Data set: gap between filled and empty levels and maximum atomic spin moment of point defects in crystals that contain oxygen

The table below covers 13 point defects in crystals that contain oxygen and gives the gap between filled and empty levels and maximum atomic spin moment of each. BLYP calculations in SIESTA 5.4.2 supply every value. The calculations start from structures already relaxed with PBEsol.

```
crystal     crystal structure                                                                 defect  gap between filled and empty levels (eV)  max. spin moment of an atom (μB)
MnCr2O4                I4_1md                              O vacancy (site 2 of 2), cell of 27 atoms                                      0.89                               4.4
Mn2O3                    Ia-3                                      Cu interstitial, cell of 41 atoms                                      0.00                               3.8
MnSnO4                   P2/m                              O vacancy (3-fold site), cell of 23 atoms                                      0.29                               2.9
HfTiNi2O6                  R3                                             Au-doped, cell of 40 atoms                                      0.36                               1.5
Y2O3                     C2/m                                             Ta-doped, cell of 45 atoms                                      0.10                               1.0
Li2TiSiO5              P4/nmm                                           Si vacancy, cell of 35 atoms                                      1.11                               0.9
Ba3ZrSn2O9             P4/mmm                                              N-doped, cell of 30 atoms                                      0.00                               0.8
LiAlO2               P4_12_12                                           Al vacancy, cell of 31 atoms                                      0.40                               0.6
NaRhO2                   R-3m  Pt-doped, +0.75% biaxial strain in the (0001) plane, cell of 28 atoms                                      0.00                               0.5
LiTi2InO6                  R3                                           In vacancy, cell of 39 atoms                                      0.00                               0.4
AlPO4                     I-4                                             Sn-doped, cell of 30 atoms                                      0.32                               0.4
Si2N2O                 Cmc2_1                                             Sb-doped, cell of 30 atoms                                      0.48                               0.3
Mg2SiO4                spinel                                             Al-doped, cell of 28 atoms                                      0.00                               0.1
```

The gap between filled and empty levels and the maximum atomic spin moment show no clear relation in this table.